## Results for scandium-doped crystals that contain carbon: distance to the site's neighbours and substitution energy

For 7 scandium-doped crystals that contain carbon, the distance to the site's neighbours and substitution energy were calculated with MACE-MPA-0, using MACE. The results are given in the table below.

```
crystal	crystal structure	defect	mean distance to neighbours (Å)	substitution energy (eV)
TaSiC2	P3m1	Sc-doped, cell of 48 atoms	2.199	-0.49
TaSi3C4	P3m1	Sc-doped, cell of 32 atoms	2.196	-0.35
ZrSiC2	P3m1	Sc-doped, cell of 32 atoms	2.153	0.35
TiSiC2	R3m	Sc-doped, −1% biaxial strain in the (0001) plane, cell of 64 atoms	2.200	0.41
YC2	I4/mmm	Sc-doped, cell of 24 atoms	2.559	0.44
TaNbC2	P-6m2	Sc-doped, cell of 36 atoms	2.340	0.50
Hf4TiC5	R-3m	Sc-doped, cell of 30 atoms	2.338	1.14
```

The substitution energy and the distance to the site's neighbours mostly move in the same direction. A crystal with a higher substitution energy usually also has a larger distance to the site's neighbours. Compare Sc-doped ZrSiC2 and Sc-doped TaSiC2: the substitution energy is higher for Sc-doped ZrSiC2 (0.35 eV as opposed to -0.49 eV), yet the distance to the site's neighbours of Sc-doped ZrSiC2 is smaller, at 2.153 Å against 2.199 Å.

Of the crystals in the table, 4 contain silicon. Their mean substitution energy is -0.02 eV, while the remaining crystals average 0.69 eV. At the upper end of the substitution energy values is Sc-doped Hf4TiC5, with 1.14 eV. At the lower end is Sc-doped TaSiC2, with -0.49 eV.